# Sulfur-doped crystals: calculated change in volume per atom and maximum gap near the Fermi level

The table below lists the change in volume per atom and maximum gap near the Fermi level of 8 sulfur-doped crystals, which I calculated with PBE in VASP 6.6.1.

```
crystal,crystal structure,defect,change in volume (%),max. gap near the Fermi level (eV)
Ta3NbO10,Cm,"S-doped, cell of 28 atoms",3.2,2.15
GaAlP2,P-4m2,"S-doped, cell of 32 atoms",-0.2,1.50
AlN,wurtzite,"S-doped, cell of 48 atoms",3.3,3.81
ScAl3N4,Pm-3m,"S-doped, cell of 32 atoms",4.8,1.81
Zn3CdTeSe3,Pmm2,"S-doped, cell of 32 atoms",-0.9,0.72
AlAs,wurtzite,"S-doped, cell of 36 atoms",-0.2,1.42
MgCd2Se3,P3m1,"S-doped, cell of 24 atoms",-1.1,1.00
ZnO,wurtzite,"S-doped, cell of 36 atoms",2.8,0.70
```

I find the largest maximum gap near the Fermi level for S-doped AlN, 3.81 eV, and the smallest maximum gap near the Fermi level for S-doped ZnO, 0.70 eV. The data show a positive link between maximum gap near the Fermi level and change in volume per atom, although some crystals may not follow it. An example against the trend: S-doped MgCd2Se3 has a larger maximum gap near the Fermi level than S-doped ZnO, 1.00 eV compared with 0.70 eV, and still a smaller change in volume per atom, −1.1 % compared with 2.8 %. Averaged over the 4 crystals that contain aluminium, the maximum gap near the Fermi level is 2.13 eV, against 1.14 eV for the rest.